Crystals of space group Cm that contain sulfur, density and band gap

For 15 crystals of space group Cm that contain sulfur I calculated the density and band gap with r2SCAN, using VASP 6.6.1. The results are in the table below. The mean atomic mass is not a calculated result. It follows from the formula.

```json
[
  {"crystal": "CdHg3Te2SeS", "density (g/cm³)": 7.1, "mean atomic mass (u)": 135, "band gap (eV)": 0.00},
  {"crystal": "Sn4Te2SeS5", "density (g/cm³)": 5.0, "mean atomic mass (u)": 81, "band gap (eV)": 0.00},
  {"crystal": "Cu3SbTeS3", "density (g/cm³)": 5.2, "mean atomic mass (u)": 67, "band gap (eV)": 0.00},
  {"crystal": "Hg2SeS", "density (g/cm³)": 7.6, "mean atomic mass (u)": 128, "band gap (eV)": 0.00},
  {"crystal": "Zr2Sn2SeS7", "density (g/cm³)": 4.1, "mean atomic mass (u)": 60, "band gap (eV)": 0.58},
  {"crystal": "Ge5Te3SeS", "density (g/cm³)": 5.5, "mean atomic mass (u)": 86, "band gap (eV)": 0.65},
  {"crystal": "HfSnS3O", "density (g/cm³)": 5.4, "mean atomic mass (u)": 68, "band gap (eV)": 0.69},
  {"crystal": "Hf2Pt2SeS7", "density (g/cm³)": 6.8, "mean atomic mass (u)": 88, "band gap (eV)": 0.80},
  {"crystal": "Cd5Se2S3", "density (g/cm³)": 5.1, "mean atomic mass (u)": 82, "band gap (eV)": 1.25},
  {"crystal": "Zn4TeSeS2", "density (g/cm³)": 4.9, "mean atomic mass (u)": 67, "band gap (eV)": 1.43},
  {"crystal": "MgCd5SeS5", "density (g/cm³)": 4.5, "mean atomic mass (u)": 69, "band gap (eV)": 1.74},
  {"crystal": "ScAl2InS6", "density (g/cm³)": 3.2, "mean atomic mass (u)": 41, "band gap (eV)": 1.78},
  {"crystal": "Ga4Te2SeS3", "density (g/cm³)": 4.4, "mean atomic mass (u)": 71, "band gap (eV)": 2.34},
  {"crystal": "Mg4TeS3", "density (g/cm³)": 2.7, "mean atomic mass (u)": 40, "band gap (eV)": 2.49},
  {"crystal": "Mg3SeS2", "density (g/cm³)": 2.5, "mean atomic mass (u)": 36, "band gap (eV)": 3.68}
]
```

Sorting by mean atomic mass puts the crystals roughly, but not exactly, in order of rising density. Ga4Te2SeS3 does not fit the trend. Compared with Cu3SbTeS3, its mean atomic mass is higher (71 u against 67 u), while its density is lower (4.4 g/cm³ against 5.2 g/cm³). Although the atoms of Ga4Te2SeS3 are heavier than those of Cu3SbTeS3, Ga4Te2SeS3 has the lower density, because its volume per atom is larger (26.8 Å³ against 21.3 Å³). Since density is mean atomic mass divided by volume per atom, this fully accounts for it. The highest density in the table belongs to Hg2SeS (7.6 g/cm³), the lowest to Mg3SeS2 (2.5 g/cm³). Averaged over the 3 crystals that contain magnesium, the density is 3.2 g/cm³, against 5.4 g/cm³ for the rest.